Calculated values: surface energy and mean nearest-neighbour distance of films that contain cadmium

Below, 9 films that contain cadmium with their surface energy and mean nearest-neighbour distance, each value calculated at the PET-MAD-S 1.6 level in UPET.

```
crystal,crystal structure,film,surface energy (J/m²),mean nearest-neighbour distance (Å)
ZnCdTe2(11-20),R3m,6.8 Å,0.32,2.65
MgZn3CdSe5(11-20),R3m,4.1 Å,0.34,2.41
Cd5Te2SeS2(11-20),R3m,6.5 Å,0.34,2.58
CdHg2Te2S(11-20),P3m1,6.8 Å,0.23,2.66
MgCdS2(11-20),P3m1,8.2 Å,0.52,2.42
CdCu2GeSe4(100),I-42m,5.7 Å,0.65,2.34
MgCdF4(100),Cmmm,10.4 Å,0.74,2.02
Cd4HgTe5(100),I-4,15.4 Å,0.47,2.76
MgZn2CdS4(11-20),P3m1,9.9 Å,0.48,2.34
```

Of all entries, Cd4HgTe5(100) has the largest mean nearest-neighbour distance, at 2.76 Å. MgCdF4(100) has the smallest, at 2.02 Å. As surface energy goes up, mean nearest-neighbour distance mostly goes down: entries with a higher surface energy usually show a smaller mean nearest-neighbour distance. Cd4HgTe5(100) and ZnCdTe2(11-20) do not fit the tendency. The surface energy of Cd4HgTe5(100) is higher (0.47 J/m² against 0.32 J/m²), while its mean nearest-neighbour distance is larger (2.76 Å against 2.65 Å).